The table below lists the maximum shift of a host atom and outward shift of the neighbours of 15 tungsten vacancies, all calculated with rev-vdW-DF2 in VASP.

| crystal | crystal structure | defect | max. shift of a host atom (Å) | mean outward shift of neighbours (Å) |
|---|---|---|---|---|
| WMoTe3S | P-3m1 | W vacancy, cell of 35 atoms | 0.103 | -0.1 |
| WTe2 | P6_3/mmc | W vacancy, cell of 23 atoms | 0.266 | -0.1 |
| W4TeSe7 | P3m1 | W vacancy (site 1 of 4), cell of 35 atoms | 0.198 | -0.1 |
| WMoSe4 | Pmmn | W vacancy, cell of 23 atoms | 0.066 | -0.1 |
| NbW3Se6S2 | P3m1 | W vacancy (site 1 of 3), cell of 35 atoms | 0.058 | 0.0 |
| W2Te2SeS | P3m1 | W vacancy (next to 3 S and 3 Te), cell of 23 atoms | 0.342 | 0.0 |
| NbWTeS3 | P3m1 | W vacancy, +0.8% biaxial strain in the (0001) plane, cell of 23 atoms | 0.272 | 0.0 |
| W2Te3Se | P3m1 | W vacancy (next to 3 Se and 3 Te), cell of 23 atoms | 0.261 | 0.0 |
| W2Mo2Te7Se | P3m1 | W vacancy (next to 3 Se and 3 Te), cell of 35 atoms | 0.199 | 0.0 |
| WS2 | P6_3/mmc | W vacancy, cell of 23 atoms | 0.079 | 0.0 |
| WSeS | P-6m2 | W vacancy (next to 6 S), cell of 23 atoms | 0.084 | 0.0 |
| W2TeS3 | P3m1 | W vacancy (next to 6 S), cell of 23 atoms | 0.090 | 0.0 |
| WMoTe2S2 | P-6m2 | W vacancy, cell of 23 atoms | 0.109 | 0.1 |
| WO2 | P6_3/mmc | W vacancy, cell of 23 atoms | 0.122 | 0.1 |
| WMoO4 | P-6m2 | W vacancy, +2% biaxial strain in the (0001) plane, cell of 23 atoms | 0.146 | 0.1 |

In this table, the outward shift of the neighbours and the maximum shift of a host atom show no clear relation to each other. On average, the maximum shift of a host atom is 0.204 Å for the 9 crystals that contain tellurium and 0.092 Å for the remaining ones. Of all the crystals in the table, the W vacancy in W2Te2SeS has the largest maximum shift of a host atom, at 0.342 Å, and the W vacancy in NbW3Se6S2 has the smallest, at 0.058 Å.